The table lists the band gap and electron affinity of 6 films that contain nitrogen, calculated with HSE06+D3(BJ) in the unnamed code. The crystal structures had been relaxed beforehand with PBEsol.

```
crystal          crystal structure    film  band gap (eV)  electron affinity (eV)
SiGeSnN4(010)               P2_1/m   7.8 Å           1.19                     5.1
Sc4InN5(100)                  C2/m  18.4 Å           0.46                     3.2
Sc5AlN6(100)                  C2/m  19.9 Å           1.05                     2.8
Y2ScGaN4(11-20)                R3m   8.2 Å           1.61                     1.9
YSc3InN5(110)                 I4mm   4.6 Å           1.86                     1.9
AlN(001)                 rock salt  22.2 Å           4.26                     1.0
```

Crystals with a larger electron affinity tend to have a smaller band gap. Compare SiGeSnN4(010) and Sc4InN5(100): electron affinity 5.1 eV and 3.2 eV, band gap 1.19 eV and 0.46 eV. Despite the larger electron affinity, SiGeSnN4(010) has the larger band gap. In the table, AlN(001) has the smallest electron affinity, 1.0 eV, and SiGeSnN4(010) the largest, 5.1 eV.